UPET was used to calculate the maximum zone-centre phonon frequency without LO shift, elastic constant C11 and lattice parameter a of 7 crystals with the Heusler structure that contain platinum with PET-OMat-S, and the results were entered in the table.

| crystal | max. phonon at Γ, no LO shift (cm⁻¹) | C11 (GPa) | a (Å) |
|---|---|---|---|
| CuAgPt2 | 186 | 143 | 6.25 |
| TiAl2Pt | 317 | 177 | 6.24 |
| NbCo2Pt | 170 | 179 | 6.02 |
| Al2NiPt | 305 | 188 | 5.99 |
| Ti2VPt | 240 | 228 | 6.24 |
| Ti2NbPt | 241 | 273 | 6.36 |
| Ti2CrPt | 268 | 293 | 6.18 |

- Of the crystals listed, TiAl2Pt had the highest maximum zone-centre phonon frequency without LO shift, 317 cm⁻¹, and NbCo2Pt had the lowest maximum zone-centre phonon frequency without LO shift, 170 cm⁻¹.
- The elastic constant C11 of a crystal here gave no useful indication of its maximum zone-centre phonon frequency without LO shift.
- TiAl2Pt and NbCo2Pt had nearly the same elastic constant C11, 177 GPa and 179 GPa, but clearly different values of maximum zone-centre phonon frequency without LO shift, 317 cm⁻¹ and 170 cm⁻¹.